For a first look at crystals of space group R32, the table shows the Young's modulus, transverse speed of sound and elastic constant C44 of 7 of them, as calculated with PBEsol in the unnamed code. Unlike the other columns, the mean atomic mass is not calculated from the crystal structure but from the formula alone.

| crystal | Young's modulus (GPa) | mean atomic mass (u) | transverse speed of sound (km/s) | C44 (GPa) |
|---|---|---|---|---|
| Al2Ru3Mo3 | 250 | 80.63 | 3.169 | 117 |
| AlGaO3 | 306 | 28.94 | 4.767 | 106 |
| TaW2N3 | 523 | 98.44 | 3.581 | 164 |
| GaInS3 | 76 | 56.14 | 2.447 | 21 |
| GaInSe3 | 50 | 84.29 | 1.736 | 12 |
| GaInO3 | 199 | 46.51 | 3.294 | 68 |
| TaV2N3 | 615 | 54.14 | 5.095 | 261 |

Crystals with a higher elastic constant C44 mostly have a higher Young's modulus as well. The trend is not followed by Al2Ru3Mo3 and AlGaO3. The elastic constant C44 of Al2Ru3Mo3 is higher (117 GPa, against 106 GPa for AlGaO3), while the Young's modulus of Al2Ru3Mo3, at 250 GPa, is lower than the 306 GPa of AlGaO3.